Table of maximum atomic spin moment and density of states near the Fermi level for point defects in crystals that contain cobalt

The maximum atomic spin moment and density of states near the Fermi level in this table were calculated for 10 point defects in crystals that contain cobalt with optB88-vdW. The calculations were run in SIESTA. The calculations start from structures that had been relaxed beforehand with PBEsol.

```
crystal,crystal structure,defect,max. spin moment of an atom (μB),DOS within 0.4 eV of the Fermi level (states/eV per atom)
Al2CoCu,P4/mmm,"Cd-doped, cell of 32 atoms",0.00,0.453
Al4Co3Ir,P4/mmm,16.7% Mn,0.51,0.519
CdCoAs,P4/nmm,"As interstitial, cell of 25 atoms",0.08,0.604
AlCo,CsCl type,"Mo-doped, cell of 32 atoms",0.12,0.668
Al2CoNi,P2/m,"Pd-doped, cell of 32 atoms",0.54,0.731
CoCu2Pt3,P3m1,16.7% Ir,1.77,0.836
Fe2Co3Ni3,P-4m2,8.33% Li,2.62,0.901
Co,hcp,6.25% Pt,1.59,1.001
Co3Cu3Pt2,P-4m2,25% Ag,1.65,1.008
Co7Ir3,P3m1,4.76% Ni,1.61,1.159
```

- As a rule, though with some exceptions, the crystals with the higher densities of states near the Fermi level also have the larger maximum atomic spin moments.
- Co7Ir3 with 4.76% Ni goes against this trend. Its density of states near the Fermi level is higher than that of Fe2Co3Ni3 with 8.33% Li, 1.159 states/eV per atom against 0.901 states/eV per atom. Yet its maximum atomic spin moment is smaller, 1.61 μB against 2.62 μB.
- The maximum atomic spin moment is largest for Fe2Co3Ni3 with 8.33% Li and smallest for Cd-doped Al2CoCu, with values of 2.62 μB and 0.00 μB.
- Averaged over the 4 crystals that contain aluminium, the maximum atomic spin moment is 0.29 μB, compared with 1.55 μB for the rest.